## Crystals that contain indium: mean nearest-neighbour distance and density

Calculated values of the mean nearest-neighbour distance and density follow for 14 crystals that contain indium. The method is PBE, and the program is VASP. The mean atomic mass requires no calculation beyond the formula.

```
crystal               mean nearest-neighbour distance (Å)  density (g/cm³)  mean atomic mass (u)
CrInCN (P4/mmm)                                    2.2526            6.907                  48.2
Ga3In4BN8 (Pm)                                     1.9182            6.307                  49.5
In4GeO8 (C2/m)                                     2.0298            5.991                  50.8
YIn2N3 (Immm)                                      2.3518            7.314                  60.1
Al2In2As3P (Amm2)                                  2.4983            4.377                  67.4
CaIn2AsP (P6_3mc)                                  2.7440            4.710                  75.1
In2Ni3Cu (P-6m2)                                   2.5499            8.989                  78.2
AlGaInSbAs2 (Pmn2_1)                               2.5674            4.820                  80.5
MgIn3 (R-3m)                                       3.2915            6.029                  92.2
InAgTeS (I2_12_12_1)                               2.6304            5.332                  95.6
CaIn10Cd (P6/mmm)                                  3.2385            5.986                 108.4
GaIn3Sb4 (Pm)                                      2.7860            5.371                 112.7
In7Te10 (R32)                                      2.8176            5.181                 122.3
In7Au4Bi (Amm2)                                    2.8874            9.736                 150.0
```

Highest value of mean nearest-neighbour distance: MgIn3, 3.2915 Å. Lowest value: Ga3In4BN8, 1.9182 Å. In most cases, a crystal whose mean atomic mass is higher also has a larger mean nearest-neighbour distance. An exception: GaIn3Sb4, with a higher mean atomic mass than MgIn3 (112.7 u against 92.2 u), has a mean nearest-neighbour distance of 2.7860 Å, which is smaller than the 3.2915 Å of MgIn3. AlGaInSbAs2 and CaIn2AsP deviate too: the higher mean atomic mass belongs to AlGaInSbAs2 (80.5 u, against 75.1 u for CaIn2AsP), but so does the smaller mean nearest-neighbour distance (2.5674 Å, against 2.7440 Å).